## Crystals of space group P4/mmm: densities of states near the Fermi level

Calculated with LDA+SOC in VASP, the densities of states near the Fermi level of 7 crystals of space group P4/mmm are listed here. The crystal structures were relaxed beforehand with PBEsol. Unlike the other columns, mean atomic mass is taken from the formula, not calculated.

```
crystal   DOS within 0.2 eV of the Fermi level (states/eV per atom)  mean atomic mass (u)
NaBi                                                          0.316                   116
NaP                                                           0.268                    27
Ti2Al5Co                                                      0.680                    36
NaSn                                                          0.448                    71
NaAs                                                          0.327                    49
NaPb                                                          0.482                   115
TiTa3C4                                                       0.331                    80
```

In these data, mean atomic mass does not follow density of states near the Fermi level in any clear way. Of all entries, Ti2Al5Co has the highest density of states near the Fermi level (0.680 states/eV per atom) and NaP the lowest (0.268 states/eV per atom).